### Crystals of four elements, formation energy and mean nearest-neighbour distance

Values for formation energy and mean nearest-neighbour distance of 14 crystals of four elements come from r2SCAN calculations run in VASP 6.6.1.

```
crystal     structure  formation energy (eV/atom)  mean nearest-neighbour distance (Å)
GaInAsP3         P3m1                      -0.099                                 2.41
TaRuWC          P-6m2                      -0.215                                 2.29
Y3Mg3Ag2Au       Amm2                      -0.245                                 2.88
Al2InSb2As       P3m1                      -0.298                                 2.60
Ti4Co4NiRu     P4/mmm                      -0.302                                 2.52
Al5Ni3CuIr       P4mm                      -0.679                                 2.51
Sc3Al2InN6         P1                      -1.469                                 2.10
CaAg2SiO4       I-42m                      -1.994                                 1.91
MgCdSn2O6          R3                      -2.000                                 2.07
BaSr2Ge3O9     P4/mmm                      -2.437                                 2.07
KNaNb2O6           R3                      -2.799                                 2.04
Hf2SiSnO8        Cmm2                      -3.043                                 1.91
Zr2NbAlO8         I-4                      -3.443                                 1.89
Lu2ScAlO6        I4/m                      -3.579                                 1.97
```

GaInAsP3 tops the table in formation energy with -0.099 eV/atom, while Lu2ScAlO6 sits at the bottom with -3.579 eV/atom. Where the mean nearest-neighbour distance is larger, the formation energy is mostly higher as well. Al2InSb2As breaks the pattern relative to GaInAsP3, with a larger mean nearest-neighbour distance (2.60 Å vs 2.41 Å) but a lower formation energy (-0.298 eV/atom vs -0.099 eV/atom). Another exception is Ti4Co4NiRu against TaRuWC. The mean nearest-neighbour distance of Ti4Co4NiRu is larger, 2.52 Å against 2.29 Å, but its formation energy of -0.302 eV/atom is lower than the -0.215 eV/atom of TaRuWC. Mean formation energy: -2.756 eV/atom for the 7 crystals that contain oxygen, -0.472 eV/atom for the others. CaAg2SiO4 and Zr2NbAlO8 have nearly the same mean nearest-neighbour distance (1.91 Å, 1.89 Å) but clearly different formation energy: -1.994 eV/atom vs -3.443 eV/atom. Keep in mind that this type of calculation doesn't establish that every crystal listed can be made. Some are hypothetical.